Listed here are the band gap and volume per atom of 8 crystals of 5 elements, each value calculated with LDA in VASP 6.6.1.

```
crystal	structure	band gap (eV)	volume per atom (Å³)
CsRbIn2BrCl5	Imm2	0.740	31.12
Zn3CdTe2SeS	P3m1	0.000	24.90
Si3GeSn3Pb2C3	Cm	0.000	20.66
GaInB2Sb2P2	P3m1	0.152	19.79
Ba2Ca2Hf3TiO12	P-4	2.740	12.78
BaSrZnWO6	F-43m	2.695	12.51
MgAlGa3CdO8	R3m	2.722	10.47
TaAlSiGeO8	I-4m2	3.728	9.89
```

The volume per atom ranges from 9.89 Å³ for TaAlSiGeO8 to 31.12 Å³ for CsRbIn2BrCl5. Crystals with a larger volume per atom mostly have a smaller band gap.

I note CsRbIn2BrCl5 and Si3GeSn3Pb2C3 as one departure from the rule. The volume per atom of CsRbIn2BrCl5 (31.12 Å³) is larger than that of Si3GeSn3Pb2C3 (20.66 Å³), and still its band gap, 0.740 eV, is larger than 0.000 eV. Separating out the 4 crystals that contain oxygen gives a mean volume per atom of 11.41 Å³ for them and 24.12 Å³ for the rest. Volumes from LDA are usually slightly smaller than measured ones, which makes the densities slightly too high.